None of the values in this table are measured. The change in volume per atom, maximum gap near the Fermi level and distance to the site's neighbours of these 7 point defects in crystals that contain aluminium come from r2SCAN calculations carried out in VASP.

\begin{tabular}{lrrrrr}
\hline
crystal & crystal structure & defect & change in volume (\%) & max. gap near the Fermi level (eV) & mean distance to neighbours (Å) \\
\hline
Al2GaAsP2 & Imm2 & Sn-doped, cell of 30 atoms & 1.4 & 1.730 & 2.569 \\
Al2In2AsP3 & Pm & Se-doped, cell of 32 atoms & 0.4 & 1.445 & 2.625 \\
Sc3AlN4 & C2/m & 16.7\% Ti & -3.0 & 0.418 & 2.137 \\
AlInAsP & Pmm2 & Pb-doped, cell of 32 atoms & 2.8 & 0.736 & 2.753 \\
AlGa4InP6 & R3 & Si-doped, cell of 24 atoms & -0.5 & 1.589 & 2.270 \\
Al4PN3 & Pm & Si-doped, cell of 32 atoms & 4.9 & 0.552 & 2.312 \\
Y3Sc2Al2N7 & R3m & O-doped, cell of 42 atoms & -0.1 & 0.654 & 2.312 \\
\hline
\end{tabular}

- The largest distance to the site's neighbours in the table belongs to Pb-doped AlInAsP, at 2.753 Å, and the smallest to Sc3AlN4 with 16.7% Ti, at 2.137 Å.
- On the whole, change in volume per atom and distance to the site's neighbours move in the same direction here. Crystals with a larger change in volume per atom mostly show a larger distance to the site's neighbours.
- Si-doped Al4PN3 and Se-doped Al2In2AsP3 run against this: Si-doped Al4PN3 has the larger change in volume per atom (4.9 % against 0.4 %), yet its distance to the site's neighbours is smaller (2.312 Å against 2.625 Å).